Using GPAW at the PBEsol level, the defect formation energy and density of states near the Fermi level were computed for 13 point defects in crystals that contain cobalt, and the table below reports them.

| crystal | crystal structure | defect | defect formation energy (eV) | DOS within 0.4 eV of the Fermi level (states/eV per atom) |
|---|---|---|---|---|
| CoNi3Si8 | Pm-3m | Si-on-Ni antisite, cell of 24 atoms | 3.3 | 0.268 |
| Al3CoNiIr | P4mm | Ir-on-Co antisite, cell of 24 atoms | −0.5 | 0.383 |
| ZrCo2Si2 | I4/mmm | Si vacancy, cell of 24 atoms | 3.8 | 0.725 |
| FeCo6Pt | P4/mmm | Pt vacancy, cell of 31 atoms | 2.3 | 1.204 |
| Al2CoIr | P4/mmm | Ir-on-Co antisite, cell of 32 atoms | −0.5 | 0.299 |
| CoWSi4 | P4/mmm | W interstitial, cell of 25 atoms | 0.8 | 0.377 |
| TaNbCo6 | P-6m2 | Co vacancy (site 2 of 2), cell of 23 atoms | 2.1 | 1.125 |
| Al7Co | P-6m2 | Al vacancy (site 1 of 4), cell of 31 atoms | 1.9 | 0.525 |
| CoCu5 | R-3m | Cu-on-Co antisite, cell of 24 atoms | 2.6 | 0.681 |
| Ti4Co7Ge6 | Im-3m | Ti vacancy, cell of 33 atoms | 2.9 | 0.627 |
| Co3NiSi8 | R-3m | Co vacancy (site 1 of 2), cell of 35 atoms | 2.6 | 0.245 |
| Co2NiPt | P4/mmm | C interstitial, cell of 33 atoms | 0.7 | 1.147 |
| CoNiSi4 | Pmmn | C interstitial, cell of 25 atoms | 4.1 | 0.229 |

For the 3 entries that contain aluminium, the defect formation energy averages 0.3 eV, compared with 2.5 eV for all other entries. In this table, defect formation energy and density of states near the Fermi level show no clear relation to each other.

The defects are neutral, and their energies refer to atoms exchanged with the pure elements.